We calculated the minimum direct gap, electron affinity and ionisation energy of 11 films that contain zinc with PBE in the unnamed code. The results are collected in the table below.

```
crystal              crystal structure                     film  minimum direct gap (eV)  electron affinity (eV)  ionisation energy (eV)
MgZnO2(11-20)                     P3m1                    4.9 Å                     2.20                   3.464                   5.669
MgZn2Te3(11-20)                   P3m1                    8.9 Å                     1.94                   3.483                   5.425
MgZn3Se2S2(11-20)                 P3m1                    6.0 Å                     2.41                   3.554                   5.959
Zn4Te2SeS(010)                      Cm                    8.3 Å                     1.88                   3.631                   5.510
CaZn2Sb2(10-11)                  P-3m1                    6.9 Å                     0.83                   3.695                   4.260
Mg2Zn8S5O5(11-20)                    –    8 Å, O at the surface                     1.73                   3.773                   5.502
Zn2Hg3Te3Se2(11-20)                R3m                    4.5 Å                     1.53                   3.825                   5.355
ZnCd4Te5(100)                     Imm2                    9.2 Å                     1.44                   3.867                   5.303
ZnHgO2(11-20)                     P3m1                    3.4 Å                     2.14                   4.150                   6.047
MgZn2CdO4(110)                    Amm2                    7.7 Å                     0.66                   4.625                   5.286
MgZn3CdHgO6(10-10)                   –  10 Å, Hg at the surface                     1.24                   4.785                   6.025
```

The largest minimum direct gap in the table belongs to MgZn3Se2S2(11-20) (2.41 eV), and the smallest to MgZn2CdO4(110) (0.66 eV). The table shows a tendency for the minimum direct gap to increase with the ionisation energy. Some crystals do not fit this tendency. The tendency does not hold for MgZn3CdHgO6(10-10) and MgZn2Te3(11-20). For MgZn3CdHgO6(10-10), the ionisation energy is 6.025 eV and the minimum direct gap is 1.24 eV. For MgZn2Te3(11-20), they are 5.425 eV and 1.94 eV. So MgZn3CdHgO6(10-10) has the higher ionisation energy but the smaller minimum direct gap. The 3 crystals that contain cadmium have a mean minimum direct gap of 1.11 eV. The mean for the other crystals is 1.83 eV. For ZnHgO2(11-20) and MgZn3CdHgO6(10-10), the ionisation energy is 6.047 eV and 6.025 eV, respectively, which is nearly the same. The minimum direct gap is 2.14 eV and 1.24 eV, which is clearly different.